**Computed density, electron–phonon coupling constant, electron mean free path at 300 K and phonon-limited resistivity at 300 K across crystals of space group P-6m2**

For 8 crystals of space group P-6m2, density, electron–phonon coupling constant, electron mean free path at 300 K and phonon-limited resistivity at 300 K were calculated with the unnamed plane-wave code at the r2SCAN level, and the results are collected below.

```
crystal  density (g/cm³)  electron–phonon coupling λ  electron mean free path at 300 K (nm)  resistivity from phonons at 300 K (μΩ cm)
BaAlSi             3.817                         0.8                                   3.08                                       76.3
TaRh6Mo           13.064                         0.3                                   9.31                                       14.6
Ti3MoN4            6.298                         0.5                                   3.62                                       49.1
TaNb5N6            9.484                         0.2                                  13.95                                       21.4
TiTaN2            10.592                         0.6                                   4.20                                       32.8
InNi6Sn            9.677                         0.1                                  13.46                                       19.0
Ru3Mo             11.817                         0.8                                   4.02                                       17.9
Ta2P3              8.927                         0.9                                   1.98                                      105.4
```

- With some exceptions, the crystals whose phonon-limited resistivity at 300 K is higher show a lower density.
- Against this trend, TiTaN2 has a higher phonon-limited resistivity at 300 K than TaNb5N6 (32.8 μΩ cm and 21.4 μΩ cm), but its density of 10.592 g/cm³ is higher than the 9.484 g/cm³ of TaNb5N6.
- For density, the range runs from 3.817 g/cm³ for BaAlSi up to 13.064 g/cm³ for TaRh6Mo.
- For the rest of the table the mean density is 7.902 g/cm³, whereas the 4 crystals that contain tantalum average 10.517 g/cm³.